## Elastic constant C13 and Poisson's ratio for crystals of space group I-4m2

The following elastic constant C13 and Poisson's ratio of 11 crystals of space group I-4m2 come from calculations I ran in LAMMPS 22 Jul 2025 with Stillinger-Weber.

```
crystal     C13 (GPa)  Poisson's ratio
Zn7Se2S5           67             0.35
ZnHg2Te3           36             0.34
Cd2HgTe2Se         35             0.31
Zn4CdS5            58             0.34
Hg3Te2S            41             0.35
ZnHg2Se3           44             0.33
ZnCd2Te2Se         36             0.30
Zn2CdS3            55             0.33
ZnHg2S3            60             0.37
ZnCd4Te4Se         35             0.30
Cd5Te4Se           33             0.29
```

As a rule, a higher Poisson's ratio goes with a higher elastic constant C13 in this table, with some exceptions. ZnHg2Te3 goes against this. Its Poisson's ratio is higher than that of ZnHg2Se3 (0.34 against 0.33), yet its elastic constant C13 is lower (36 GPa against 44 GPa).